### Change in volume per atom and distance to the site's neighbours of niobium-doped crystals

Listed are 12 niobium-doped crystals with their change in volume per atom and distance to the site's neighbours, as calculated with SevenNet-0+D3(BJ) in SevenNet.

| crystal | crystal structure | defect | change in volume (%) | mean distance to neighbours (Å) |
|---|---|---|---|---|
| WMoSi4 | P2 | Nb-doped, cell of 36 atoms | 0.735 | 2.6304 |
| HfSeS | P2/m | Nb-doped, −3% biaxial strain in the (100) plane, cell of 24 atoms | −0.444 | 2.5275 |
| WMoSe2S2 | P3m1 | Nb-doped, cell of 24 atoms | 0.407 | 2.5037 |
| Hf3SeS5 | P3m1 | Nb-doped, cell of 36 atoms | −1.159 | 2.5002 |
| ZrHfS4 | P-3m1 | Nb-doped, cell of 54 atoms | −1.020 | 2.4792 |
| Zn2HgSn3P6 | P-4m2 | Nb-doped, cell of 24 atoms | −0.939 | 2.3815 |
| Y2O3 | C2/m | Nb-doped, cell of 30 atoms | −1.191 | 2.3585 |
| HfTi3O8 | P2 | Nb-doped, cell of 24 atoms | 1.859 | 2.0375 |
| Ta2O5 | Cmmm | Nb-doped, cell of 28 atoms | 0.221 | 2.0164 |
| BaTiO3 | R3m | Nb-doped, cell of 35 atoms | 0.758 | 1.9808 |
| ZrHf3O8 | Amm2 | Nb-doped, cell of 24 atoms | −0.479 | 1.9737 |
| Zr3HfO8 | Pmm2 | Nb-doped, cell of 48 atoms | −0.524 | 1.9297 |

Across these crystals, the change in volume per atom gives no clear indication of the distance to the site's neighbours. The change in volume per atom is largest for Nb-doped HfTi3O8, at 1.859 %, and smallest for Nb-doped Y2O3, at −1.191 %.